# Distance to the site's neighbours and change in volume per atom of point defects in crystals that contain silver

Here are the distance to the site's neighbours and change in volume per atom of 6 point defects in crystals that contain silver, as obtained from N12 calculations with VASP 6.6.1.

| crystal | crystal structure | defect | mean distance to neighbours (Å) | change in volume (%) |
|---|---|---|---|---|
| AlAgO2 | P6_3/mmc | Pb-doped, cell of 32 atoms | 2.15 | 6.914 |
| InAgO2 | R-3m | Hg-doped, cell of 28 atoms | 2.34 | 1.484 |
| AgBiTe2 | R-3m | I-doped, cell of 28 atoms | 3.22 | 1.179 |
| Ag3PS4 | Pmn2_1 | Te-doped, cell of 32 atoms | 2.43 | 1.840 |
| MgAg2SnTe4 | I-42m | Zn-doped, cell of 40 atoms | 2.69 | -0.803 |
| InAgSe2 | R-3m | Hg-doped, cell of 28 atoms | 2.86 | -0.145 |

The change in volume per atom and the distance to the site's neighbours tend to move in opposite directions in this table. An exception to this is I-doped AgBiTe2 compared with Zn-doped MgAg2SnTe4. Its change in volume per atom is larger (1.179 % against -0.803 %), and still its distance to the site's neighbours (3.22 Å) is larger than that of Zn-doped MgAg2SnTe4 (2.69 Å). The extremes of the distance to the site's neighbours are I-doped AgBiTe2 at 3.22 Å and Pb-doped AlAgO2 at 2.15 Å.